The following table summarises longitudinal speed of sound, transverse speed of sound, shear modulus and minimum optical phonon frequency for 15 crystals of space group C222. The values were computed in UPET at the PET-OMat-S level.

<table>
<tr><th>crystal</th><th>longitudinal speed of sound (km/s)</th><th>transverse speed of sound (km/s)</th><th>shear modulus (GPa)</th><th>min. optical phonon at Γ (cm⁻¹)</th></tr>
<tr><td>NbW2Si6</td><td>6.77</td><td>4.02</td><td>133.96</td><td>140</td></tr>
<tr><td>Cr2WSi6</td><td>7.60</td><td>4.45</td><td>132.70</td><td>166</td></tr>
<tr><td>Nb2CrSi6</td><td>7.92</td><td>4.74</td><td>121.08</td><td>155</td></tr>
<tr><td>Hf3NbSi8</td><td>6.08</td><td>3.66</td><td>99.80</td><td>115</td></tr>
<tr><td>ZrHf2TaSi8</td><td>6.02</td><td>3.62</td><td>96.98</td><td>93</td></tr>
<tr><td>Zr2CrSi6</td><td>7.04</td><td>4.15</td><td>84.91</td><td>116</td></tr>
<tr><td>Ti2NbGe6</td><td>5.64</td><td>3.31</td><td>77.62</td><td>90</td></tr>
<tr><td>Ga6AsP5</td><td>5.68</td><td>3.36</td><td>47.46</td><td>86</td></tr>
<tr><td>Zr3HfO8</td><td>6.52</td><td>2.86</td><td>45.41</td><td>119</td></tr>
<tr><td>Si11Ge</td><td>6.74</td><td>3.53</td><td>42.10</td><td>39</td></tr>
<tr><td>In2SbP</td><td>3.62</td><td>1.86</td><td>22.27</td><td>23</td></tr>
<tr><td>Al8Cu3Pt</td><td>4.89</td><td>1.96</td><td>20.77</td><td>44</td></tr>
<tr><td>MgZnCd3Te4Se</td><td>3.36</td><td>1.71</td><td>14.79</td><td>31</td></tr>
<tr><td>NiAgSn8</td><td>2.87</td><td>1.29</td><td>12.30</td><td>34</td></tr>
<tr><td>Ga8AuSb</td><td>3.02</td><td>1.15</td><td>9.30</td><td>26</td></tr>
</table>

For Nb2CrSi6, a longitudinal speed of sound of 7.92 km/s is obtained, the highest in the table. The lowest, 2.87 km/s, is obtained for NiAgSn8. Crystals with a higher transverse speed of sound tend to have a higher longitudinal speed of sound as well, though not without exceptions. One departure from this is found for Hf3NbSi8 compared with Si11Ge. The transverse speed of sound is higher for Hf3NbSi8 (3.66 km/s against 3.53 km/s), but the longitudinal speed of sound is lower (6.08 km/s against 6.74 km/s). The 7 crystals that contain silicon have a mean longitudinal speed of sound of 6.88 km/s, the others one of 4.45 km/s.